## Overview of density of states near the Fermi level, Fermi velocity and formation energy in crystals of space group I-4m2

The table lists the density of states near the Fermi level, Fermi velocity and formation energy of 9 crystals of space group I-4m2, calculated with PBE in CP2K.

| crystal | DOS within 0.2 eV of the Fermi level (states/eV per atom) | mean Fermi velocity (×10⁵ m/s) | formation energy (eV/atom) |
|---|---|---|---|
| NbAl2Co | 0.77 | 2.7 | −0.22 |
| NbAl2Ir | 0.65 | 3.3 | −0.47 |
| SnBi | 0.54 | 10.5 | 0.07 |
| NbAl2Ru | 0.53 | 3.7 | −0.36 |
| SiPb | 0.49 | 11.7 | 0.58 |
| GaGe | 0.48 | 10.7 | 0.14 |
| PdPtSi | 0.45 | 6.5 | −0.63 |
| SiSn | 0.42 | 12.2 | 0.44 |
| AlCuAu2 | 0.26 | 9.1 | −0.27 |

- At 0.58 eV/atom, the formation energy of SiPb is the highest in the set. The formation energy of PdPtSi, −0.63 eV/atom, is the lowest.
- As a rule, the Fermi velocity rises as the formation energy rises, although individual crystals deviate.
- Compare NbAl2Co and PdPtSi: the formation energy is −0.22 eV/atom for NbAl2Co and −0.63 eV/atom for PdPtSi, so NbAl2Co has the higher formation energy. Its Fermi velocity is nevertheless lower, at 2.7 ×10⁵ m/s against 6.5 ×10⁵ m/s.
- Crystals that contain aluminium, 4 in total, average −0.33 eV/atom in formation energy, compared with 0.12 eV/atom for the remaining ones.